# Maximum atomic spin moment and gap between filled and empty levels for a set of point defects in crystals that contain silicon

For 8 point defects in crystals that contain silicon, maximum atomic spin moment and gap between filled and empty levels were computed at the PBE+D3(BJ) level using VASP 6.6.1 and are summarized in the table. All structures had been relaxed with PBEsol prior to these calculations.

| crystal | crystal structure | defect | max. spin moment of an atom (μB) | gap between filled and empty levels (eV) |
|---|---|---|---|---|
| Si3CO8 | C2 | H interstitial, cell of 25 atoms | 0.40 | 1.7 |
| Si3Ge3N8 | P-6 | C-doped, cell of 28 atoms | 0.36 | 0.5 |
| Si3N4 | P6_3/m | C-doped, cell of 28 atoms | 0.35 | 0.5 |
| Si2GeSn3N8 | Pm | 6.25% C | 0.37 | 0.4 |
| SiGeN2O | Cm | 16.7% Al | 0.16 | 0.0 |
| SiBi12O20 | I23 | N-doped, cell of 33 atoms | 0.39 | 0.0 |
| SiGe5N8 | Pm | Ge vacancy (site 3 of 5), cell of 27 atoms | 0.67 | 0.0 |
| Si2GeN4 | I-42d | B-doped, cell of 28 atoms | 0.09 | 0.0 |

Among the listed crystals, maximum atomic spin moment is largest for the Ge vacancy in SiGe5N8 (0.67 μB) and smallest for B-doped Si2GeN4 (0.09 μB). Gap between filled and empty levels and maximum atomic spin moment show no systematic correlation here.